Below are 14 films that contain selenium with their electron affinity, band gap and ionisation energy. The values come from calculations with PBE, run in VASP 6.6.1. The geometries come from an earlier relaxation with PBEsol.

```
crystal            crystal structure    film  electron affinity (eV)  band gap (eV)  ionisation energy (eV)
Mg5Se2S3(010)                     Cm   8.2 Å                     3.3          3.026                    6.28
CdPbTeSe(11-20)                  R3m   6.4 Å                     3.3          1.633                    4.90
Sn5Se4S(11-20)                  R-3m   4.2 Å                     3.6          1.198                    4.76
GePb4Te4Se(11-20)                R3m   4.4 Å                     3.7          0.977                    4.64
ZnSe(10-10)                 wurtzite  10.3 Å                     3.8          1.769                    5.61
Cd2TeSe(11-20)                   R3m   6.7 Å                     3.9          1.474                    5.37
InCuSeS(11-20)                  P3m1   4.0 Å                     4.0          1.082                    5.05
ZnCd2SeS2(010)                  Imm2  12.2 Å                     4.2          1.512                    5.70
Sc2GeTe3Se(100)                 Imm2  14.3 Å                     4.2          0.373                    4.62
CdSe(10-10)                 wurtzite  11.2 Å                     4.4          1.206                    5.64
Na3SbSe4(001)                  I-43m  14.8 Å                     4.5          1.171                    5.65
ScCuSe2(110)                   I-42d   8.0 Å                     4.9          0.880                    5.80
ZrHfSe4(100)                   I-4m2   5.3 Å                     5.0          0.829                    5.79
AlInSe3(11-20)                   R3c  13.3 Å                     5.0          0.892                    5.89
```

The band gap ranges from 0.373 eV for Sc2GeTe3Se(100) to 3.026 eV for Mg5Se2S3(010). The band gap and the electron affinity tend to run opposite. A larger band gap usually comes with a smaller electron affinity. Compare ZnCd2SeS2(010) and GePb4Te4Se(11-20). The band gap is larger for ZnCd2SeS2(010) (1.512 eV) than for GePb4Te4Se(11-20) (0.977 eV). The electron affinity is larger for ZnCd2SeS2(010) (4.2 eV) than for GePb4Te4Se(11-20) (3.7 eV).